### Sulfur vacancies: maximum shift of a host atom, outward shift of the neighbours and gap between filled and empty levels

We used VASP 6.6.1 with PBE+D3(BJ) to calculate the maximum shift of a host atom, outward shift of the neighbours and gap between filled and empty levels of 8 sulfur vacancies. The table shows what came out.

| crystal | crystal structure | defect | max. shift of a host atom (Å) | mean outward shift of neighbours (Å) | gap between filled and empty levels (eV) |
|---|---|---|---|---|---|
| Sb4S4I3Br | Pm | S vacancy (site 3 of 4), cell of 23 atoms | 0.485 | -0.1 | 1.424 |
| ZrSn2S6 | C2/m | S vacancy (next to 2 Sn and 1 Zr), cell of 26 atoms | 0.601 | 0.1 | 0.306 |
| Sb2S3 | R-3m | S vacancy (3-fold site), −0.5% biaxial strain in the (0001) plane, cell of 34 atoms | 0.146 | -0.1 | 0.396 |
| Ga4Te2SeS | P3m1 | S vacancy, cell of 31 atoms | 0.798 | 0.4 | 0.194 |
| GaIn3Se2S2 | R3m | S vacancy (site 2 of 2), cell of 31 atoms | 0.230 | -0.2 | 0.470 |
| WMoTe2S2 | P-6m2 | S vacancy, cell of 23 atoms | 0.039 | 0.0 | 0.000 |
| Hf2TiS6 | C2/m | S vacancy (next to 2 Hf and 1 Ti), cell of 26 atoms | 0.296 | 0.3 | 0.000 |
| GaInSeS | R3m | S vacancy, cell of 27 atoms | 0.209 | -0.2 | 0.499 |

Crystals with a larger gap between filled and empty levels mostly have a smaller outward shift of the neighbours. This does not hold for the S vacancy in Sb4S4I3Br and the S vacancy in GaIn3Se2S2, though: the gap between filled and empty levels of the S vacancy in Sb4S4I3Br is larger (1.424 eV compared with 0.470 eV), yet its outward shift of the neighbours is larger than that of the S vacancy in GaIn3Se2S2 (-0.1 Å compared with -0.2 Å).